**Table of distance to the site's neighbours and change in volume per atom for point defects in crystals that contain sulfur**

The following table collects the calculated distance to the site's neighbours and change in volume per atom of 12 point defects in crystals that contain sulfur. The calculations were carried out in UPET at the PET-OMat-S+D3(BJ) level.

```
crystal     crystal structure                                              defect  mean distance to neighbours (Å)  change in volume (%)
ZnS               zinc blende                                             12.5% P                           2.3005                 0.406
W2SeS3                   P3m1                                             8.33% V                           2.4135                -0.502
WS2                  P6_3/mmc                                            12.5% Ga                           2.4365                 1.163
MgHg4S5                 I-4m2                                               10% P                           2.4615                -0.058
MoS2                 P6_3/mmc                                              25% Hf                           2.4869                 4.569
GaIn3Se2S2                R3m                          As-doped, cell of 32 atoms                           2.5923                -0.531
Sc2S3                    Fddd                          Se-doped, cell of 40 atoms                           2.6624                 0.526
Mo2SeS3                  Pmm2                          Te-doped, cell of 24 atoms                           2.6958                 1.857
GaS                    P6_3mc                          Bi-doped, cell of 48 atoms                           2.6980                 2.596
ZrHfSe2S2                P3m1  11.1% In, +2.4% biaxial strain in the (0001) plane                           2.7165                 0.260
Zn3Se2S                P6_3mc                                             8.33% I                           2.7944                 1.893
SrS3                     Aea2                                              25% Lu                           2.9096                -6.113
```

The largest change in volume per atom in the table belongs to MoS2 with 25% Hf, with 4.569 %, and the smallest to SrS3 with 25% Lu, with -6.113 %. A relation between the distance to the site's neighbours and the change in volume per atom is not apparent from these data.